The density and lattice parameter c of 7 crystals of space group P-4m2 that contain nitrogen were computed with WC. Quantum ESPRESSO was used for all runs, and the table shows the results.

| crystal | density (g/cm³) | c (Å) |
|---|---|---|
| B2SbN | 5.53 | 6.406 |
| GaSbN2 | 6.24 | 5.213 |
| GaInN2 | 6.62 | 4.785 |
| TiAlN2 | 3.77 | 4.492 |
| GaAlN2 | 4.72 | 4.430 |
| B2AsN | 4.84 | 4.281 |
| B2PN | 3.21 | 4.136 |

- At the top of the range in density is GaInN2, with 6.62 g/cm³. At the bottom is B2PN, with 3.21 g/cm³.
- The lattice parameter c and the density tend to rise together. A larger lattice parameter c usually comes with a higher density.
- An exception to the trend: B2SbN has a larger lattice parameter c than GaInN2 (6.406 Å against 4.785 Å), but a lower density (5.53 g/cm³ against 6.62 g/cm³).
- Only one element differs along B2PN 3.21 g/cm³, B2AsN 4.84 g/cm³, B2SbN 5.53 g/cm³, each time one row further down the group. Each step raises the density.
- The mean density is 5.86 g/cm³ for the 3 crystals that contain gallium, and 4.34 g/cm³ for the others.